Calculated maximum atomic spin moment and maximum gap near the Fermi level of point defects in crystals that contain oxygen

This table holds 13 point defects in crystals that contain oxygen. Its columns give the maximum atomic spin moment and maximum gap near the Fermi level. All values came from HSE06+D3(BJ) calculations in the unnamed plane-wave code. The geometries came from an earlier relaxation with PBEsol.

```
crystal	crystal structure	defect	max. spin moment of an atom (μB)	max. gap near the Fermi level (eV)
Lu2NbVO8	I-4	Li interstitial, cell of 25 atoms	0.722	2.42
LaLuY2O6	Pm	Y vacancy (4-fold site), cell of 29 atoms	0.649	3.45
ScAlO3	R3c	Al vacancy, cell of 39 atoms	0.539	4.96
TaNbAl2O8	Cm	Cd-doped, cell of 36 atoms	0.435	3.68
Mg2Zn3CdO6	R3	Mg vacancy (site 2 of 2), cell of 23 atoms	0.407	1.59
ScZnInO4	R3m	Zn vacancy, cell of 48 atoms	0.386	2.69
Zn2AsHO5	P-1	Si-doped, cell of 36 atoms	0.344	3.93
Ba2LaTaO6	C2/m	Ag-doped, cell of 40 atoms	0.336	3.56
MgZnO2	C2/m	Mg vacancy, cell of 47 atoms	0.235	3.67
LiTaO3	R3c	Ti-doped, cell of 40 atoms	0.217	4.65
InCuO2	R-3m	Hg-doped, cell of 28 atoms	0.184	0.91
ZnSi2SnO7	C2	Sb-doped, cell of 33 atoms	0.166	2.80
ThO2	I4/mmm	F-doped, −2% biaxial strain in the (001) plane, cell of 24 atoms	0.030	5.50
```

In these crystals, the maximum atomic spin moment did not follow the maximum gap near the Fermi level in any clear way. The maximum gap near the Fermi level was largest for F-doped ThO2 (5.50 eV) and smallest for Hg-doped InCuO2 (0.91 eV).